Data for crystals that contain tungsten: formation energy and density

I used the unnamed code with PBEsol to calculate the formation energy and density of 8 crystals that contain tungsten. The table collects the results. Unlike the other columns, the mean atomic mass comes from the formula, not from the calculations.

| crystal | structure | formation energy (eV/atom) | density (g/cm³) | mean atomic mass (u) |
|---|---|---|---|---|
| NbW7 | Cmmm | -0.026 | 18.041 | 172 |
| TiWO4 | Pmma | -2.467 | 7.280 | 49 |
| SrW2O6 | C2/m | -2.433 | 7.341 | 61 |
| WMoO4 | P-42_1m | -2.006 | 8.659 | 57 |
| CrAlWN3 | R32 | -0.667 | 9.474 | 51 |
| ZrW3O8 | P1 | -2.109 | 10.224 | 64 |
| RuWO5 | P4/mmm | -1.384 | 5.075 | 52 |
| NbGa6W2 | C222 | -0.003 | 10.545 | 98 |

- Crystals with a higher density mostly have a higher mean atomic mass as well.
- I note CrAlWN3 and SrW2O6 as one departure from the rule. The density of CrAlWN3 (9.474 g/cm³) is higher than that of SrW2O6 (7.341 g/cm³), and still its mean atomic mass, 51 u, is lower than 61 u.
- The volume per atom explains the result. For SrW2O6 it is 13.86 Å³, for CrAlWN3 only 8.90 Å³, and this outweighs the heavier atoms of SrW2O6, so SrW2O6 is the less dense of the two.
- The density ranges from 5.075 g/cm³ for RuWO5 to 18.041 g/cm³ for NbW7.
- The 5 crystals that contain oxygen have a mean density of 7.716 g/cm³, the others one of 12.687 g/cm³.